# A comparison of effective hole mass, bulk modulus and shear modulus in crystals that contain phosphorus

The table below lists the effective hole mass, bulk modulus and shear modulus of 11 crystals that contain phosphorus, calculated with PBEsol in SIESTA.

| crystal | structure | hole mass (mₑ) | bulk modulus (GPa) | shear modulus (GPa) |
|---|---|---|---|---|
| B2PN | P-4m2 | 0.250 | 227.46 | 213.24 |
| AlP | zinc blende | 0.334 | 84.04 | 45.46 |
| AlP | wurtzite | 0.455 | 84.00 | 43.74 |
| Al3As2P | I-4m2 | 0.268 | 75.13 | 41.34 |
| AlGa2As2P | Imm2 | 0.169 | 73.70 | 43.82 |
| AlIn2P3 | I-4m2 | 0.221 | 71.66 | 35.70 |
| Li4Zn4SbP3 | P-43m | 0.165 | 68.56 | 45.98 |
| ScCdPS | R3m | 1.673 | 68.24 | 11.61 |
| Mg3P2 | P-3m1 | 0.282 | 63.65 | 31.92 |
| InPS4 | I-4 | 0.800 | 27.27 | 13.81 |
| NaAsPI | P4mm | 0.857 | 16.19 | 5.37 |

On the whole, a higher shear modulus is accompanied by a smaller effective hole mass. One departure from the trend concerns AlP (zinc blende) and AlIn2P3. With 45.46 GPa against 35.70 GPa, AlP (zinc blende) has the higher shear modulus, but its effective hole mass (0.334 mₑ) is larger than that of AlIn2P3 (0.221 mₑ).